# Exercise: comparing energy above the bulk and minimum direct gap across sheets that contain tin

Let us work through a set of 9 sheets that contain tin. Their energy above the bulk and minimum direct gap were calculated with CP2K at the PBE+D3 level and are listed below.

```
crystal          form  energy above the bulk (J/m²)  minimum direct gap (eV)
ZnSn2O3      2 layers                          0.17                    1.292
BaSnF4       2 layers                          0.21                    3.538
ZnSnBr6      3 layers                          0.21                    1.697
SnSeS        3 layers                          0.32                    1.081
SnSe2        2 layers                          0.33                    0.941
Sn2Se3S  single layer                          0.34                    0.914
SnS2         5 layers                          0.34                    1.617
ZnSn3O4      2 layers                          0.37                    1.804
SnO          2 layers                          0.44                    2.246
```

If we sort by energy above the bulk, SnO comes out on top with 0.44 J/m² and ZnSn2O3 ends up last with 0.17 J/m². In this set of crystals, knowing the energy above the bulk tells us little about the minimum direct gap. The mean energy above the bulk is 0.25 J/m² for the 3 crystals that contain zinc and 0.33 J/m² for those that do not.